Listed here are 9 crystals with the Heusler structure that contain molybdenum together with their formation energy and lattice parameter a, each obtained from a MACE-MPA-0 calculation in MACE.

```
crystal  formation energy (eV/atom)   a (Å)
AlRuMo2                      0.1637  6.2291
TiNbMo2                     −0.1008  6.4227
V2FeMo                      −0.1193  5.9624
AlNi2Mo                     −0.1746  5.9108
AlCo2Mo                     −0.2092  5.8475
TaNbMo2                     −0.1535  6.4696
NbAlMo2                     −0.0405  6.3826
AlFe2Mo                     −0.1977  5.8610
MnMo2Si                     −0.1486  5.9856
```

At 0.1637 eV/atom, the formation energy of AlRuMo2 is the highest listed here. The lowest value, −0.2092 eV/atom, is that of AlCo2Mo. Where the formation energy is higher, the lattice parameter a is mostly larger as well. For AlRuMo2 (formation energy 0.1637 eV/atom, lattice parameter a 6.2291 Å) and TaNbMo2 (formation energy −0.1535 eV/atom, lattice parameter a 6.4696 Å), the tendency fails: the higher formation energy belongs to AlRuMo2, yet its lattice parameter a is smaller.